## A comparison of distance to the site's neighbours and maximum gap near the Fermi level in point defects in crystals that contain silicon

Listed below are the distance to the site's neighbours and maximum gap near the Fermi level of 11 point defects in crystals that contain silicon, as obtained from calculations at the PBEsol level with GPAW.

```
crystal      crystal structure                             defect  mean distance to neighbours (Å)  max. gap near the Fermi level (eV)
Si2Ge3Sn                  Imm2         Sb-doped, cell of 30 atoms                           2.6659                               0.201
Si9Ge7                      Pm          P-doped, cell of 32 atoms                           2.3752                               0.239
Sr2Si                     Pnma                              25% P                           3.3555                               0.335
SiGe                     I-4m2                           6.67% As                           2.4613                               0.415
Si3Ge3As2P4                  –  Sn-doped, sheet, cell of 36 atoms                           2.7104                               0.756
ZrSiC2                     R3m         Hf-doped, cell of 28 atoms                           2.1314                               1.112
SiPbC2                   P-4m2         Al-doped, cell of 32 atoms                           2.0415                               1.159
SiGeN2O                     Cm                              25% S                           2.2940                               1.833
SiGe5C6                   P31m          P-doped, cell of 36 atoms                           2.2404                               1.948
Ge2SiN4                     P1         In-doped, cell of 28 atoms                           2.0490                               2.593
SiO2                  P4_2/mnm          F-doped, cell of 24 atoms                           1.9746                               4.109
```

The distance to the site's neighbours ranges from 1.9746 Å for F-doped SiO2 to 3.3555 Å for Sr2Si with 25% P. In the majority of cases, the crystals of larger maximum gap near the Fermi level are those of smaller distance to the site's neighbours.

Sn-doped Si3Ge3As2P4 and P-doped Si9Ge7 go against this tendency. Sn-doped Si3Ge3As2P4 has the larger maximum gap near the Fermi level of the two (0.756 eV against 0.239 eV). Yet its distance to the site's neighbours is larger: 2.7104 Å against 2.3752 Å. Taking separately the 3 crystals that contain carbon, one finds a mean distance to the site's neighbours of 2.1378 Å for them and of 2.4857 Å for the rest.